For 12 films that contain sulfur I calculated the ionisation energy, electron affinity and band gap with HSE06, running the calculations in VASP. The results are in the table that follows. The geometries were fixed in advance by a relaxation with PBEsol, and these calculations used them as they were.

| crystal | crystal structure | film | ionisation energy (eV) | electron affinity (eV) | band gap (eV) |
|---|---|---|---|---|---|
| ZrTiS4(010) | P2_1/m | 5.5 Å | 6.65 | 5.4 | 1.3 |
| SnPbTeS(11-20) | R3m | 8.6 Å | 4.77 | 3.5 | 1.3 |
| Ge3Sn3S4O8(001) | – | 8 Å, S at the surface | 6.94 | 5.6 | 1.4 |
| MgHg2SeS2(11-20) | P3m1 | 6.3 Å | 6.18 | 3.9 | 2.3 |
| Na3LiS4(11-20) | P-6m2 | 10.8 Å | 4.85 | 2.6 | 2.3 |
| Mg3Hg2SeS4(11-20) | R3m | 8.2 Å | 6.30 | 3.9 | 2.4 |
| InTlS2(11-20) | R-3m | 3.8 Å | 6.38 | 3.8 | 2.6 |
| Zn3CdHgS5(11-20) | R3m | 5.9 Å | 6.53 | 3.7 | 2.8 |
| NaS(11-20) | P6_3/mmc | 4.5 Å | 4.36 | 1.5 | 2.9 |
| Al2S3(10-10) | R-3c | 7.0 Å | 6.94 | 3.7 | 3.2 |
| Na2YBiS4(11-20) | – | 8 Å, Y at the surface | 5.50 | 2.0 | 3.5 |
| CsTmS2(11-20) | R-3m | 4.0 Å | 5.65 | 2.1 | 3.5 |

As a tendency, the ionisation energy and the electron affinity rise together in this table. Zn3CdHgS5(11-20) and MgHg2SeS2(11-20) go against this: with 6.53 eV against 6.18 eV, Zn3CdHgS5(11-20) has the higher ionisation energy, while its electron affinity (3.7 eV) is smaller than that of MgHg2SeS2(11-20) (3.9 eV).